We consider 7 point defects in crystals that contain palladium. Their change in volume per atom, distance to the site's neighbours, density of states near the Fermi level and maximum atomic spin moment were calculated with the unnamed plane-wave code at the r2SCAN level and are listed below.

```
crystal	crystal structure	defect	change in volume (%)	mean distance to neighbours (Å)	DOS within 0.4 eV of the Fermi level (states/eV per atom)	max. spin moment of an atom (μB)
Pd	fcc	12.5% Re	-0.8	2.756	1.2	1.3
CuPd	CsCl type	Ni-doped, cell of 32 atoms	-0.9	2.510	0.9	0.7
FePd3	Cu3Au type	12.5% Ni	-0.3	2.729	0.8	3.6
Ti2PdPt9	P4/mmm	Co-doped, cell of 24 atoms	-0.9	2.716	0.7	2.0
MnNi4Pd2Pt	P4mm	Ag-doped, cell of 32 atoms	0.2	2.680	0.9	3.8
LiMnPd2	Heusler	Bi-doped, cell of 32 atoms	3.6	2.757	0.3	4.2
MnPd	CsCl type	Fe-doped, cell of 32 atoms	-0.5	2.658	0.5	4.3
```

For the 3 crystals that contain manganese, the change in volume per atom averages 1.1 %, against -0.7 % for the other crystals. In general, a larger maximum atomic spin moment goes together with a larger change in volume per atom. An exception is Fe-doped MnPd. Its maximum atomic spin moment of 4.3 μB exceeds the 3.8 μB of Ag-doped MnNi4Pd2Pt, but its change in volume per atom, -0.5 %, is smaller than that of Ag-doped MnNi4Pd2Pt, 0.2 %.